### Point defects in crystals that contain antimony: calculated outward shift of the neighbours, density of states near the Fermi level and defect formation energy

Calculations with PBEsol in the unnamed code were carried out for 12 point defects in crystals that contain antimony, and the resulting outward shift of the neighbours, density of states near the Fermi level and defect formation energy are collected below.

```
crystal      crystal structure                                                           defect  mean outward shift of neighbours (Å)  DOS within 0.4 eV of the Fermi level (states/eV per atom)  defect formation energy (eV)
ZrHfSbAs                P6_3mc                              Sb-on-As antisite, cell of 32 atoms                                   0.1                                                      0.300                           1.6
Zn2Ni2SbAs                P4mm                                     Sb vacancy, cell of 23 atoms                                   0.0                                                      0.473                           1.7
Pa3Sb4                   I-43d                                     Sb vacancy, cell of 27 atoms                                   0.0                                                      2.451                           3.1
Nb6BiSb                   Pm-3                                     Nb vacancy, cell of 31 atoms                                   0.0                                                      0.702                           2.4
MnCoSb6                   C2/m                                     Mn vacancy, cell of 31 atoms                                  -0.1                                                      0.491                           1.1
ZnFe2HgSb4               P-3m1                              Zn-on-Hg antisite, cell of 48 atoms                                  -0.1                                                      0.801                          -0.1
In4SbAs2P                 Cmmm  P-on-In antisite (next to 2 As, 2 P and 2 Sb), cell of 32 atoms                                  -0.1                                                      0.451                           0.5
In4SbPN2                    Cm                        N vacancy (site 1 of 2), cell of 31 atoms                                  -0.1                                                      0.192                          -1.3
Ga4In2Sb3P3               Pmm2                Ga-on-Sb antisite (site 2 of 2), cell of 24 atoms                                  -0.2                                                      0.171                           0.8
Ga4Sb2AsP                   Cm                Ga-on-Sb antisite (site 1 of 2), cell of 32 atoms                                  -0.2                                                      0.153                           0.9
ZnSnSbAs                   R3m                                     Sb vacancy, cell of 27 atoms                                  -0.2                                                      0.234                           1.1
GaBSb2                     R3m                                     Ga vacancy, cell of 27 atoms                                  -0.3                                                      0.189                           0.4
```

For the Sb vacancy in Pa3Sb4, a density of states near the Fermi level of 2.451 states/eV per atom is obtained, the highest in the table. The lowest, 0.153 states/eV per atom, is obtained for the Ga-on-Sb antisite in Ga4Sb2AsP. A larger outward shift of the neighbours mostly goes with a higher density of states near the Fermi level. An exception is seen for the Sb-on-As antisite in ZrHfSbAs and the Zn-on-Hg antisite in ZnFe2HgSb4: the Sb-on-As antisite in ZrHfSbAs has the larger outward shift of the neighbours of the two (0.1 Å against -0.1 Å), yet its density of states near the Fermi level is lower (0.300 states/eV per atom against 0.801 states/eV per atom).